## Density, volume per atom, lattice parameter b and lattice parameter c for a set of crystals of space group C222 that contain oxygen

The table lists density, volume per atom, lattice parameter b and lattice parameter c for 14 crystals of space group C222 that contain oxygen, calculated with PET-OMat-S in UPET.

| crystal | density (g/cm³) | volume per atom (Å³) | b (Å) | c (Å) |
|---|---|---|---|---|
| ZrHfGe2O8 | 5.9 | 12.718 | 10.28 | 5.449 |
| Si2GeO6 | 2.8 | 14.889 | 9.09 | 5.705 |
| Zr3HfO8 | 5.5 | 14.480 | 10.72 | 5.695 |
| Hf2TiO6 | 4.0 | 23.251 | 10.32 | 6.625 |
| ZrTi2VO8 | 4.1 | 12.391 | 9.99 | 5.461 |
| TaNb3O8 | 6.5 | 12.487 | 8.96 | 5.790 |
| TiSi3O8 | 3.8 | 9.540 | 8.86 | 5.088 |
| TiSi2O6 | 2.3 | 16.014 | 9.50 | 5.858 |
| ZrTi2NbO8 | 4.3 | 13.013 | 10.17 | 5.546 |
| WGe2O6 | 3.8 | 20.495 | 11.80 | 5.523 |
| ZrHf3O8 | 7.3 | 14.255 | 10.63 | 5.673 |
| ZrSi2O6 | 2.6 | 17.426 | 9.99 | 6.055 |
| ScNb2AlO8 | 4.2 | 12.755 | 10.01 | 5.536 |
| HfSi2O6 | 3.5 | 17.227 | 9.91 | 6.015 |

The lattice parameter c ranges from 5.088 Å for TiSi3O8 to 6.625 Å for Hf2TiO6. On the whole, the lattice parameter c is larger for crystals whose volume per atom is larger. The tendency fails for WGe2O6 compared with TaNb3O8. Its volume per atom is larger (20.495 Å³ against 12.487 Å³), but its lattice parameter c is smaller (5.523 Å against 5.790 Å). In the series TiSi2O6 5.858 Å, ZrSi2O6 6.055 Å, HfSi2O6 6.015 Å, where one element moves down its group, the lattice parameter c does not change in one direction only.